The densities of states near the Fermi level shown here for 14 crystals of space group I4/mmm that contain silicon are calculated values. GPAW 26.7.0 was used, with r2SCAN as the method. The crystal structures had been relaxed with PBE before these calculations. Mean atomic masses are taken from the formulas and are not results of the calculations.

\begin{tabular}{lrr}
\hline
crystal & DOS within 0.2 eV of the Fermi level (states/eV per atom) & mean atomic mass (u) \\
\hline
MoSi2 & 0.072 & 50.7 \\
CaPd2Si2 & 0.522 & 61.8 \\
CoSi2 & 0.288 & 38.4 \\
LaAu2Si2 & 0.266 & 117.8 \\
Ni2RuSi6 & 0.301 & 43.0 \\
LaRu2Si2 & 0.409 & 79.4 \\
Pt2Si & 0.240 & 139.4 \\
LaPd2Si2 & 0.475 & 81.6 \\
Si2Sn & 0.448 & 58.3 \\
LaFe2Si2 & 0.634 & 61.4 \\
WSi2 & 0.071 & 80.0 \\
LaMn2Si2 & 0.610 & 61.0 \\
TaSi2 & 0.265 & 79.0 \\
HfCo2Si2 & 0.439 & 70.5 \\
\hline
\end{tabular}

The highest density of states near the Fermi level in the table is found for LaFe2Si2 (0.634 states/eV per atom), the lowest for WSi2 (0.071 states/eV per atom). Between density of states near the Fermi level and mean atomic mass, no clear connection can be made out for these crystals. The mean density of states near the Fermi level is 0.479 states/eV per atom for the 5 crystals that contain lanthanum and 0.294 states/eV per atom for all others.